The following table reports calculated density of states near the Fermi level, mean nearest-neighbour distance and Debye temperature for 12 crystals of space group Immm, obtained with HSE06 in the unnamed plane-wave code. The mean atomic mass listed in the table is not a calculated quantity but follows directly from the chemical formula.

```
crystal   mean atomic mass (u)  DOS within 0.2 eV of the Fermi level (states/eV per atom)  mean nearest-neighbour distance (Å)  elastic Debye temperature (K)
Y2TaP3O                  66.81                                                      0.043                                2.399                          394.1
Y2TaAs3O                 85.65                                                      0.071                                2.464                          326.8
Sr2MnO3                  46.36                                                      0.079                                2.136                          468.0
HfTi2C3                  51.71                                                      0.100                                2.180                          741.6
Nb2NiSi2                 60.14                                                      0.190                                2.407                          604.6
Ti2VC3                   30.45                                                      0.243                                2.102                         1010.6
Nb2PtSi2                 87.41                                                      0.274                                2.472                          468.5
Nb2CuSi2                 61.11                                                      0.354                                2.454                          545.4
VMo3                     84.70                                                      0.359                                2.675                          477.7
NbMo3                    95.19                                                      0.363                                2.725                          449.7
Nb2CoSi2                 60.18                                                      0.436                                2.390                          617.0
VPt2                    147.03                                                      0.488                                2.683                          366.4
```

Among the crystals considered, Ti2VC3 has the highest Debye temperature (1010.6 K), whereas Y2TaAs3O has the lowest Debye temperature (326.8 K). In general, the Debye temperature decreases as the mean atomic mass increases, so that a higher mean atomic mass mostly goes with a lower Debye temperature.

Comparing Nb2PtSi2 and Y2TaP3O shows a deviation from this behaviour, since Nb2PtSi2 combines a higher mean atomic mass (87.41 u against 66.81 u) with a Debye temperature that is higher (468.5 K against 394.1 K). Separating the 3 crystals that contain oxygen from the rest gives mean values of the Debye temperature of 396.3 K and 586.8 K, respectively.